## Films that contain phosphorus: calculated electron affinity and ionisation energy

This table summarises the electron affinity and ionisation energy of 14 films that contain phosphorus. Each value comes from an LDA calculation run in GPAW 26.7.0. The geometries used here were obtained from an earlier relaxation with PBEsol.

<table>
<tr><th>crystal</th><th>crystal structure</th><th>film</th><th>electron affinity (eV)</th><th>ionisation energy (eV)</th></tr>
<tr><td>AlGaInP3(11-20)</td><td>P3m1</td><td>4.0 Å</td><td>3.98</td><td>5.9</td></tr>
<tr><td>CdGeP2(11-20)</td><td>R3m</td><td>4.0 Å</td><td>4.50</td><td>5.7</td></tr>
<tr><td>Al2GaP3(010)</td><td>Imm2</td><td>5.8 Å</td><td>5.13</td><td>5.6</td></tr>
<tr><td>Al2GaP2N(100)</td><td>Imm2</td><td>3.6 Å</td><td>4.39</td><td>5.6</td></tr>
<tr><td>Al2InAsP2(11-20)</td><td>P3m1</td><td>8.0 Å</td><td>4.28</td><td>5.6</td></tr>
<tr><td>InP(110)</td><td>zinc blende</td><td>4.2 Å</td><td>3.77</td><td>5.5</td></tr>
<tr><td>CuP2(001)</td><td>P2_1/c</td><td>13.7 Å</td><td>5.36</td><td>5.5</td></tr>
<tr><td>Ga2AsP(010)</td><td>Cm</td><td>11.7 Å</td><td>4.20</td><td>5.4</td></tr>
<tr><td>Al2InAs2P(100)</td><td>I-4m2</td><td>10.1 Å</td><td>4.72</td><td>5.3</td></tr>
<tr><td>B2PN(11-20)</td><td>R3m</td><td>7.2 Å</td><td>5.12</td><td>5.2</td></tr>
<tr><td>GaInSbP(11-20)</td><td>R3m</td><td>8.5 Å</td><td>4.17</td><td>5.1</td></tr>
<tr><td>Ga2SbP(110)</td><td>–</td><td>9 Å, P at the surface</td><td>4.75</td><td>5.1</td></tr>
<tr><td>WSbP(010)</td><td>Cmc2_1</td><td>6.0 Å</td><td>4.75</td><td>4.9</td></tr>
<tr><td>In3SbP2(100)</td><td>I-4m2</td><td>10.8 Å</td><td>4.39</td><td>4.9</td></tr>
</table>

At 5.36 eV, the electron affinity of CuP2(001) is the largest in the set. At the other end, InP(110) has an electron affinity of 3.77 eV. There is no obvious connection between the electron affinity and the ionisation energy of these crystals. The mean electron affinity is 4.22 eV among the 6 crystals that contain indium and 4.78 eV among the rest.